Below, the maximum atomic spin moment, maximum gap near the Fermi level and defect formation energy are listed for 13 tin vacancies. These values were obtained from calculations with r2SCAN in VASP 6.6.1.

\begin{tabular}{lrrrrr}
\hline
crystal & crystal structure & defect & max. spin moment of an atom (μB) & max. gap near the Fermi level (eV) & defect formation energy (eV) \\
\hline
MgSnP2 & I-42d & Sn vacancy, cell of 31 atoms & 0.216 & 0.914 & 5.489 \\
Si3SnC4 & P-43m & Sn vacancy, cell of 63 atoms & 0.264 & 0.972 & 5.052 \\
ZnSnO3 & R32 & Sn vacancy, cell of 39 atoms & 0.380 & 1.717 & 10.583 \\
Os3Sn15O14 & Cm & Sn vacancy (site 5 of 11), cell of 31 atoms & 0.462 & 0.551 & 4.957 \\
SnSiO4 & Pc & Sn vacancy, cell of 23 atoms & 0.499 & 1.941 & 10.045 \\
HfSiSn2O8 & Immm & Sn vacancy, cell of 23 atoms & 0.501 & 1.461 & 11.369 \\
HfSn3O8 & Pmmm & Sn vacancy (site 3 of 3), cell of 23 atoms & 0.512 & 2.159 & 13.399 \\
GeSn3O8 & Pmmm & Sn vacancy (site 1 of 3), cell of 23 atoms & 0.573 & 1.085 & 12.945 \\
SiGe3Sn2N8 & R3m & Sn vacancy (4-fold site), cell of 27 atoms & 0.592 & 0.545 & 7.646 \\
Ge2SnN4 & P2\_1/m & Sn vacancy, cell of 27 atoms & 0.627 & 0.540 & 7.616 \\
Sn2SO3 & R-3m & Sn vacancy (6-fold site), cell of 23 atoms & 0.634 & 2.008 & 10.132 \\
Zn2Sn3O8 & P6\_3mc & Sn vacancy, cell of 25 atoms & 0.669 & 0.638 & 10.408 \\
SiGeSn2O8 & P2 & Sn vacancy (site 1 of 2), cell of 47 atoms & 0.676 & 2.013 & 11.767 \\
\hline
\end{tabular}

- The maximum gap near the Fermi level and the defect formation energy broadly rise together: the crystals with a larger maximum gap near the Fermi level mostly have a higher defect formation energy.
- Against this tendency, the Sn vacancy in Sn2SO3 has a larger maximum gap near the Fermi level than the Sn vacancy in GeSn3O8 (2.008 eV against 1.085 eV) and still a lower defect formation energy (10.132 eV against 12.945 eV).
- The tendency is also broken by the Sn vacancy in Si3SnC4 and the Sn vacancy in SiGe3Sn2N8. Although a larger maximum gap near the Fermi level is found for the Sn vacancy in Si3SnC4 (0.972 eV, compared with 0.545 eV for the Sn vacancy in SiGe3Sn2N8), its defect formation energy, 5.052 eV, is lower than the 7.646 eV of the Sn vacancy in SiGe3Sn2N8.

All defects are neutral, and the energies given are for atoms exchanged with the pure elements.